Here we collect 9 elemental crystals and their product of resistivity and mean free path, density and mean nearest-neighbour distance. Every value was calculated with RPBE, using SIESTA 5.4.2.

```
crystal,structure,resistivity × mean free path (×10⁻¹⁶ Ω m²),density (g/cm³),mean nearest-neighbour distance (Å)
Al,fcc,5.017,2.74,2.8495
Ba,fcc,20.464,4.01,4.3176
Ba,bcc,27.529,3.89,4.2385
K,bcc,21.003,0.96,4.4446
Na,bcc,14.487,0.99,3.6869
Ir,fcc,3.778,21.70,2.7504
K,hcp,20.895,0.97,4.5197
Ca,fcc,11.660,1.57,3.9120
Mg,hcp,9.881,1.72,3.1944
```

The product of resistivity and mean free path ranges from 3.778 ×10⁻¹⁶ Ω m² for Ir up to 27.529 ×10⁻¹⁶ Ω m² for Ba (bcc). On the whole, the product of resistivity and mean free path and the mean nearest-neighbour distance go up together: a larger product of resistivity and mean free path tends to come with a larger mean nearest-neighbour distance. The trend breaks for Ba (bcc) and K (hcp). Ba (bcc) has a product of resistivity and mean free path of 27.529 ×10⁻¹⁶ Ω m² and K (hcp) one of 20.895 ×10⁻¹⁶ Ω m², yet the mean nearest-neighbour distance is 4.2385 Å for Ba (bcc) and 4.5197 Å for K (hcp), so smaller for Ba (bcc). Averaged over the 3 crystals that have the bcc structure, the product of resistivity and mean free path is 21.006 ×10⁻¹⁶ Ω m². For the rest it is 11.949 ×10⁻¹⁶ Ω m².